### Crystals that contain aluminium, calculated Drude plasma energy, product of resistivity and mean free path and density

Given below: Drude plasma energy, product of resistivity and mean free path and density of 6 crystals that contain aluminium. All values were calculated with r2SCAN, using the unnamed plane-wave code.

| crystal | structure | Drude plasma energy (eV) | resistivity × mean free path (×10⁻¹⁶ Ω m²) | density (g/cm³) |
|---|---|---|---|---|
| NbAlRh2 | P4/mmm | 6.36 | 8.4 | 9.4 |
| AlCu3 | Fm-3m | 9.28 | 7.1 | 7.5 |
| TaAl3 | P4/mmm | 6.00 | 10.8 | 6.6 |
| Al3Pd2 | P-3m1 | 5.94 | 14.4 | 6.1 |
| Al2Cu | P-3m1 | 7.71 | 10.1 | 4.6 |
| Sc2AlSi2 | Immm | 4.32 | 14.6 | 3.3 |

In most cases, the crystal with the higher density has the smaller product of resistivity and mean free path. This does not hold for NbAlRh2 and AlCu3. The density of NbAlRh2, 9.4 g/cm³, exceeds the 7.5 g/cm³ of AlCu3, but the product of resistivity and mean free path of NbAlRh2 is larger: 8.4 ×10⁻¹⁶ Ω m² against 7.1 ×10⁻¹⁶ Ω m². Range of the density: from 3.3 g/cm³ for Sc2AlSi2 to 9.4 g/cm³ for NbAlRh2.